### How crystals of space group Immm differ in volume per atom and density

Calculations with r2SCAN+rVV10 in the unnamed code give the volume per atom and density of 10 crystals of space group Immm, collected in the table below. Of all the numbers in the table, only the mean atomic mass is fixed by the formula instead of calculated.

```
crystal    mean atomic mass (u)  volume per atom (Å³)  density (g/cm³)
Ta6VC7                     87.2                 10.79           13.416
Ir3RuO8                    67.1                 10.48           10.640
Ir3SiO8                    61.1                  9.88           10.259
Hf3PbO8                    72.6                 12.84            9.387
IrRu3O8                    52.0                 10.37            8.319
HfNb3O8                    48.8                 11.96            6.771
BaSrCu6O8                  45.9                 13.81            5.517
Ca3Ga8                     61.6                 20.95            4.886
YSc4N5                     33.9                 11.99            4.693
MgBe3C8                    12.3                 10.33            1.974
```

Where the mean atomic mass is higher, the density is mostly higher too. Not every pair fits. With a mean atomic mass of 61.6 u, Ca3Ga8 is ahead of IrRu3O8 at 52.0 u, but its density of 4.886 g/cm³ is lower than the 8.319 g/cm³ of IrRu3O8. Although the atoms of Ca3Ga8 are heavier, it is the less dense of the two, because they take up more room: 20.95 Å³ per atom against 10.37 Å³ for IrRu3O8. The 3 crystals that contain iridium have a mean density of 9.739 g/cm³, the others one of 6.663 g/cm³. Ir3SiO8 and Ca3Ga8 have nearly the same mean atomic mass, 61.1 u and 61.6 u, but clearly different densities: 10.259 g/cm³ and 4.886 g/cm³.